Calculated distance to the site's neighbours, substitution energy, density of states near the Fermi level and change in volume per atom of point defects in crystals that contain carbon

In this table you will find 10 point defects in crystals that contain carbon. I computed their distance to the site's neighbours, substitution energy, density of states near the Fermi level and change in volume per atom with r2SCAN, running VASP.

```
crystal,crystal structure,defect,mean distance to neighbours (Å),substitution energy (eV),DOS within 0.4 eV of the Fermi level (states/eV per atom),change in volume (%)
HfTa2C3,I4/mmm,"Mn-doped, cell of 30 atoms",2.2162,3.9,0.293,-1.9
Zr3NbC4,R-3m,"N-doped, cell of 32 atoms",2.3424,-2.2,0.227,-0.5
ZrNb2CN2,Immm,"Ti-doped, cell of 30 atoms",2.1985,0.1,0.375,-1.5
Nb2Cr2CN,P4mm,"Zr-doped, cell of 24 atoms",2.2222,-0.2,0.451,1.3
TiTaC2,P4/mmm,"Mn-doped, cell of 32 atoms",2.1894,3.1,0.314,-0.3
V2AlC,P6_3/mmc,"B-doped, cell of 32 atoms",2.0483,0.8,0.522,0.6
Nb3AlCN3,Pmm2,"B-doped, cell of 32 atoms",2.1965,0.7,0.305,0.9
Ta3Nb3B4C2,P-3m1,"O-doped, cell of 36 atoms",2.4013,-3.1,0.252,0.5
Hf2CN,R-3m,"W-doped, cell of 28 atoms",2.2828,3.1,0.195,-1.0
WSiC2,P3m1,"P-doped, cell of 32 atoms",2.2030,0.8,0.291,3.0
```

If I compare two crystals from the table, the one with the higher density of states near the Fermi level more often than not has the smaller distance to the site's neighbours. I would point to Zr-doped Nb2Cr2CN and B-doped Nb3AlCN3 as a case that goes against this. Although Zr-doped Nb2Cr2CN has the higher density of states near the Fermi level (0.451 states/eV per atom, compared with 0.305 states/eV per atom), its distance to the site's neighbours (2.2222 Å) is larger than that of B-doped Nb3AlCN3 (2.1965 Å).

Of the crystals in the table, 5 contain niobium. Their mean distance to the site's neighbours is 2.2722 Å, against 2.1879 Å for the remaining ones. I find the largest distance to the site's neighbours for O-doped Ta3Nb3B4C2, at 2.4013 Å, and the smallest for B-doped V2AlC, at 2.0483 Å. I treat all defects as neutral, with energies referred to atoms exchanged with the pure elements.